# Crystals that contain calcium: mean nearest-neighbour distances

Using GPAW with PBE, mean nearest-neighbour distances were computed for 14 crystals that contain calcium, and these values make up the table below. Unlike the other columns, the mean atomic mass comes from the chemical formula, not from the calculations.

```
crystal              mean atomic mass (u)  mean nearest-neighbour distance (Å)
CaMnBi2 (P4/nmm)                      128                                3.060
CaPbTe2 (P4/mmm)                      126                                3.242
CaIn2AsP (P6_3mc)                      75                                2.739
SrCaAsBr (P4/mmm)                      71                                3.079
Ca2As (I4/mmm)                         52                                3.014
Ca3SnO (Pm-3m)                         51                                2.626
NaCaAlAs2 (Pmmm)                       48                                2.783
CaSb2O6 (Fm-3m)                        42                                2.053
Ca4Li4SbAs2P (Fmm2)                    41                                2.701
BaCaAl8 (Cmmm)                         39                                2.810
BaCaMn2O6 (Fm-3m)                      38                                2.099
CaLaTi2O6 (Fm-3m)                      37                                2.125
CaAlSi (P-6m2)                         32                                2.713
CaO2 (I4/mmm)                          24                                1.824
```

- Reading down the column, CaPbTe2 has the largest mean nearest-neighbour distance, 3.242 Å, and CaO2 the smallest, 1.824 Å.
- Mean atomic mass and mean nearest-neighbour distance tend to move together here, a higher mean atomic mass mostly coming with a larger mean nearest-neighbour distance.
- CaSb2O6 runs against this trend. Its mean atomic mass is higher than that of CaAlSi (42 u against 32 u), yet its mean nearest-neighbour distance is smaller (2.053 Å against 2.713 Å).

Calculations of this kind do not show whether all of these crystals can be made, and some of them exist only on paper.